**Crystals that contain iron and their elastic constant C12, minimum optical phonon frequency, elastic constant C11 and shear modulus**

So what's in the table: 12 crystals that contain iron, with elastic constant C12, minimum optical phonon frequency, elastic constant C11 and shear modulus for each, worked out using PET-OMat-S in UPET.

| crystal | C12 (GPa) | min. optical phonon at Γ (cm⁻¹) | C11 (GPa) | shear modulus (GPa) |
|---|---|---|---|---|
| CrFeCo2P2 (P-62m) | 112 | 128.0 | 324 | 107.65 |
| Fe5Ni2Pd2Pt (P4mm) | 27 | 58.4 | 320 | 96.60 |
| AlFe6PN2 (I-42m) | 114 | 84.6 | 275 | 75.77 |
| FePdB2 (I-4m2) | 157 | 110.9 | 306 | 73.83 |
| TaAl10Fe (P312) | 60 | 122.8 | 189 | 67.86 |
| HfTiFe4 (F-43m) | 82 | 142.1 | 195 | 67.43 |
| FeNiSn2 (P6/mmm) | 81 | 60.5 | 157 | 47.01 |
| FePt9 (P-6m2) | 202 | 14.7 | 303 | 39.96 |
| Fe3GeC2 (P6_3/mmc) | 156 | 21.7 | 286 | 37.56 |
| LaLuFe4 (F-43m) | 56 | 115.6 | 115 | 34.49 |
| ThFe2 (cubic Laves) | 63 | 106.2 | 82 | 13.08 |
| K3Fe2Cl7 (I4/mmm) | 12 | 40.6 | 35 | 10.42 |

The range of shear modulus runs from 10.42 GPa for K3Fe2Cl7 up to 107.65 GPa for CrFeCo2P2. Roughly speaking, crystals with a higher shear modulus tend to have a higher elastic constant C11 too. It doesn't hold for TaAl10Fe compared with FePt9. Its shear modulus is higher (67.86 GPa against 39.96 GPa), yet its elastic constant C11, at 189 GPa, is lower than that of FePt9, at 303 GPa.